Calculated density and static permittivity of crystals that contain tellurium

The values below are calculated, not measured. They give the density and static permittivity of 6 crystals that contain tellurium, from PBEsol runs in the unnamed code. The mean atomic mass comes from the formula alone, not from the calculations.

```
crystal,structure,density (g/cm³),mean atomic mass (u),static relative permittivity
Zn3BeTe4,P-43m,5.636,89,10.8
ZnBeTe2,P-4m2,5.501,82,10.1
ZnBe3Te4,P-43m,5.337,75,9.4
ZnBeTeSe,Pmm2,5.270,70,9.9
BeTe,zinc blende,5.154,68,8.6
MgTe,zinc blende,3.780,76,7.9
```

As a rule, the static permittivity is higher where the density is higher. The rule does not always hold. Compare ZnBe3Te4 and ZnBeTeSe: density 5.337 g/cm³ and 5.270 g/cm³, static permittivity 9.4 and 9.9. Here the crystal with the higher density has the lower static permittivity, against the trend. The static permittivity is highest for Zn3BeTe4 (10.8) and lowest for MgTe (7.9).